### Table: maximum gap near the Fermi level and substitution energy of point defects in crystals that contain potassium

For 12 point defects in crystals that contain potassium, the maximum gap near the Fermi level and substitution energy were calculated with PBE using VASP 6.6.1. The results are tabulated below.

```
crystal     crystal structure                      defect  max. gap near the Fermi level (eV)  substitution energy (eV)
KNaTa2O6               P4/mmm   W-doped, cell of 30 atoms                                 1.7                     2.854
KAuF4                  I4/mcm   O-doped, cell of 24 atoms                                 0.9                     2.765
Rb2KGaF6                Fm-3m  Tl-doped, cell of 40 atoms                                 4.7                     2.395
K2PtCl4                P4/mmm  Se-doped, cell of 28 atoms                                 1.0                     1.971
KAgGeF6                 F-43m  In-doped, cell of 36 atoms                                 2.1                     1.329
KYC4                     C2/m  Hf-doped, cell of 36 atoms                                 1.9                     1.219
K2MgZnF6                Fm-3m  Na-doped, cell of 30 atoms                                 5.4                     0.540
KBa4Sb3O                 Fmmm  Sr-doped, cell of 36 atoms                                 1.0                     0.113
KO                      P-62m  Cl-doped, cell of 36 atoms                                 2.4                    -0.670
CsKScAgCl6              F-43m  Mg-doped, cell of 40 atoms                                 3.2                    -1.147
K2TaNbO6                Fm-3m  Ca-doped, cell of 30 atoms                                 1.7                    -1.823
K2NiF4                 I4/mmm  Mg-doped, cell of 28 atoms                                 1.8                    -5.226
```

No clear tendency linked the maximum gap near the Fermi level to the substitution energy among these crystals. The substitution energy ranged from -5.226 eV for Mg-doped K2NiF4 up to 2.854 eV for W-doped KNaTa2O6.